# Computed Debye temperature, Poisson's ratio and band gap of crystals of space group Pm-3m

What follows is a table of 13 crystals of space group Pm-3m with their Debye temperature, Poisson's ratio and band gap. None of the values is measured. All were calculated at the PBEsol level using VASP.

<table>
<tr><th>crystal</th><th>elastic Debye temperature (K)</th><th>Poisson's ratio</th><th>band gap (eV)</th></tr>
<tr><td>RbK3I4</td><td>124.54</td><td>0.288</td><td>3.81</td></tr>
<tr><td>CsK3Br4</td><td>149.27</td><td>0.288</td><td>4.00</td></tr>
<tr><td>Na3LiI4</td><td>168.98</td><td>0.267</td><td>3.69</td></tr>
<tr><td>NaAg3Cl4</td><td>183.01</td><td>0.396</td><td>0.90</td></tr>
<tr><td>Ba4Te3S</td><td>189.89</td><td>0.264</td><td>1.54</td></tr>
<tr><td>Ba3PbSe4</td><td>201.87</td><td>0.276</td><td>1.54</td></tr>
<tr><td>Sr4Te3S</td><td>230.26</td><td>0.243</td><td>1.67</td></tr>
<tr><td>SnPb3F8</td><td>234.49</td><td>0.363</td><td>3.46</td></tr>
<tr><td>Mg8GePb3</td><td>263.27</td><td>0.237</td><td>0.00</td></tr>
<tr><td>Na3IO</td><td>305.72</td><td>0.219</td><td>2.07</td></tr>
<tr><td>La3AlN</td><td>309.28</td><td>0.239</td><td>0.00</td></tr>
<tr><td>InFe3C</td><td>525.45</td><td>0.295</td><td>0.00</td></tr>
<tr><td>Ti3GaN4</td><td>761.14</td><td>0.278</td><td>0.00</td></tr>
</table>

As a rule, though not a strict one, the crystals with a higher Debye temperature are those with a smaller band gap. The tendency does not always hold. For SnPb3F8 the Debye temperature is 234.49 K, for NaAg3Cl4 it is 183.01 K. The band gap of SnPb3F8 is 3.46 eV, which is larger than the 0.90 eV of NaAg3Cl4. Na3IO and Ba4Te3S also fail to follow the pattern. The values 305.72 K and 189.89 K give Na3IO the higher Debye temperature, but Na3IO reaches a band gap of 2.07 eV, which is larger than the 1.54 eV of Ba4Te3S. The 3 crystals that contain iodine have a mean band gap of 3.19 eV, the others one of 1.31 eV.

With PBEsol, the calculated band gaps tend to come out smaller than the measured values.